# Results for crystals of the Cu3Au type: lattice parameter a and maximum zone-centre phonon frequency without LO shift

The following 12 crystals of the Cu3Au type were calculated with PBEsol in VASP 6.6.1. The table gives their lattice parameter a and maximum zone-centre phonon frequency without LO shift.

| crystal | a (Å) | max. phonon at Γ, no LO shift (cm⁻¹) |
|---|---|---|
| AuHg3 | 4.354 | 100.97 |
| YAu3 | 4.275 | 150.95 |
| Hf3Ag | 4.299 | 161.28 |
| ZrPt3 | 3.997 | 177.85 |
| TaW3 | 4.044 | 197.38 |
| NbRu3 | 3.850 | 209.56 |
| TaZn3 | 3.870 | 221.98 |
| GaCu3 | 3.639 | 235.34 |
| YNi3 | 3.794 | 240.07 |
| Mg3Ni | 4.102 | 340.35 |
| CrAl3 | 3.867 | 365.53 |
| Al3Ir | 3.845 | 375.57 |

Ranked by lattice parameter a, the crystals largely fall in the reverse order in maximum zone-centre phonon frequency without LO shift, but the match is not exact. Compare Mg3Ni and NbRu3: the lattice parameter a is 4.102 Å for Mg3Ni and 3.850 Å for NbRu3, so Mg3Ni has the larger lattice parameter a. Its maximum zone-centre phonon frequency without LO shift is nevertheless higher, at 340.35 cm⁻¹ against 209.56 cm⁻¹. Across the table, AuHg3 is at the top end of the lattice parameter a range with 4.354 Å, and GaCu3 is at the bottom end with 3.639 Å.